For 10 crystals that contain lead, volume per atom, formation energy and net spin moment per atom were computed. The method was PBE+U, and the program was VASP 6.6.1. The table shows the results. The column for mean atomic mass is not a result of the calculations. It is taken from the formula. Limitation: the calculations do not establish that each crystal can be made. Some are purely hypothetical.

\begin{tabular}{lrrrr}
\hline
crystal & volume per atom (Å³) & mean atomic mass (u) & formation energy (eV/atom) & net moment per atom (μB) \\
\hline
LiFePbF6 (P-31c) & 14.37 & 42.66 & -2.83 & 0.000 \\
Nb2FePbO7 (Cmc2\_1) & 15.03 & 50.99 & -2.46 & 0.364 \\
V6CdPb2O18 (R3m) & 12.65 & 41.50 & -2.12 & 0.000 \\
V2CdPb2O8 (P2\_1/m) & 16.75 & 58.21 & -2.00 & 0.000 \\
VPb2O4 (P4\_2/mbc) & 16.67 & 75.62 & -1.92 & 0.143 \\
Cr2PbO4 (Ama2) & 16.72 & 53.60 & -1.74 & 0.857 \\
Fe7PbO12 (C2/m) & 10.91 & 39.51 & -1.51 & 0.289 \\
Mn2Sn2PbO8 (C2) & 16.10 & 52.50 & -1.49 & 0.308 \\
GdCuPbSe3 (Pnma) & 25.23 & 110.82 & -1.24 & 1.167 \\
Gd4CoPb8 (Pmm2) & 28.07 & 180.43 & -0.27 & 2.227 \\
\hline
\end{tabular}

- Split the table by whether the crystals contain oxygen. The 7 that do have a mean net spin moment per atom of 0.280 μB. The others have a mean of 1.131 μB.
- Crystals with a higher formation energy mostly have a larger net spin moment per atom as well.
- VPb2O4 and Nb2FePbO7 break the trend. The formation energy is higher for VPb2O4 (-1.92 eV/atom) than for Nb2FePbO7 (-2.46 eV/atom). The net spin moment per atom is smaller for VPb2O4 (0.143 μB) than for Nb2FePbO7 (0.364 μB).